We computed the effective electron mass and band gap of 8 single layers at the r2SCAN level in VASP, and the table gathers the values. We used structures that had previously been relaxed with PBE.

```
crystal	electron mass (mₑ)	band gap (eV)
Sb2Te3	0.114	0.9
MnBi2Te2Se2	0.127	1.1
BiSbSe3	0.129	0.9
Sb2Se3	0.148	1.0
InSbSe3	0.155	1.0
Sb8Te7S5	0.156	1.0
GePbO2	0.724	2.7
ZrTiPtS6	1.257	1.2
```

Crystals with a larger effective electron mass mostly show a larger band gap too, although not every pair need follow this. One departure concerns Sb2Se3 and MnBi2Te2Se2. With 0.148 mₑ, Sb2Se3 has a larger effective electron mass than MnBi2Te2Se2 with 0.127 mₑ, but its band gap is smaller: 1.0 eV compared with 1.1 eV. The 5 crystals that contain antimony have a mean band gap of 1.0 eV, compared with 1.7 eV for the rest.